## Band gap and mean nearest-neighbour distance across films that contain aluminium

Below are 8 films that contain aluminium with their band gap and mean nearest-neighbour distance, all computed at the PBEsol level using VASP 6.6.1.

| crystal | crystal structure | film | band gap (eV) | mean nearest-neighbour distance (Å) |
|---|---|---|---|---|
| AlAs(11-20) | wurtzite | 16.0 Å | 1.442 | 2.4410 |
| Al5As4P(11-20) | R3m | 6.0 Å | 0.247 | 2.4151 |
| Ti2Al3Ga3(100) | – | 8 Å, Al at the surface | 0.000 | 2.6605 |
| TiAl3(100) | I4/mmm | 7.6 Å | 0.000 | 2.7006 |
| Al5Ni(001) | P2/m | 13.1 Å | 0.000 | 2.5625 |
| Al2GaPt3(001) | – | 7 Å, Ga at the surface | 0.000 | 2.5251 |
| LiAl3(111) | – | 12 Å, Al at the surface | 0.000 | 2.8001 |
| Al2NiCu2Sn(10-10) | – | 7 Å, Sn at the surface | 0.000 | 2.4696 |

As the mean nearest-neighbour distance rises, the band gap mostly drops, though not in every case. AlAs(11-20) runs against this trend: its mean nearest-neighbour distance is larger than that of Al5As4P(11-20) (2.4410 Å against 2.4151 Å), yet its band gap, at 1.442 eV, is larger than the 0.247 eV of Al5As4P(11-20).